This section looks at 7 crystals of space group I4_1md that contain tellurium. For each of them, the lattice parameter c, mean nearest-neighbour distance and band gap were calculated with PBEsol, using GPAW.

```
crystal,c (Å),mean nearest-neighbour distance (Å),band gap (eV)
Sb2TeS2,13.16,2.582,1.0
Sb2Te3,12.79,2.902,0.0
In2Te3,12.49,2.755,1.2
In2TeS2,10.92,2.520,1.6
Ga2TeS2,10.16,2.361,2.0
Al2TeS2,10.07,2.339,2.6
B2TeS2,8.62,1.989,1.7
```

On the whole, the mean nearest-neighbour distance tends to be larger where the lattice parameter c is larger. Sb2TeS2 departs from this tendency: its lattice parameter c is larger than that of Sb2Te3 (13.16 Å against 12.79 Å), yet its mean nearest-neighbour distance is smaller (2.582 Å against 2.902 Å). For B2TeS2 8.62 Å, Al2TeS2 10.07 Å, Ga2TeS2 10.16 Å, In2TeS2 10.92 Å, where only one element is replaced by the next one down its group, the lattice parameter c goes up with each step. Sb2TeS2 has the largest lattice parameter c in the table (13.16 Å), while the smallest lattice parameter c belongs to B2TeS2 (8.62 Å).